Crystals that contain lithium: minimum direct gap and volume per atom

This table covers 6 crystals that contain lithium. It shows minimum direct gap and volume per atom. These were computed with RPBE, using GPAW.

```
crystal  structure  minimum direct gap (eV)  volume per atom (Å³)
Li3Sb     P6_3/mmc                    1.764                 20.50
Li3Bi        Fm-3m                    0.850                 19.71
Li3P      P6_3/mmc                    2.210                 15.29
LiNbO3        Cmcm                    3.502                 14.87
LiNbO3      P4/mbm                    2.150                 11.73
LiNbO3         R3c                    3.674                 11.26
```

As a rule, a larger minimum direct gap comes with a smaller volume per atom. The rule is not strict. Li3Sb and Li3Bi are one exception. The minimum direct gap of Li3Sb is larger (1.764 eV against 0.850 eV). But its volume per atom is larger (20.50 Å³ against 19.71 Å³).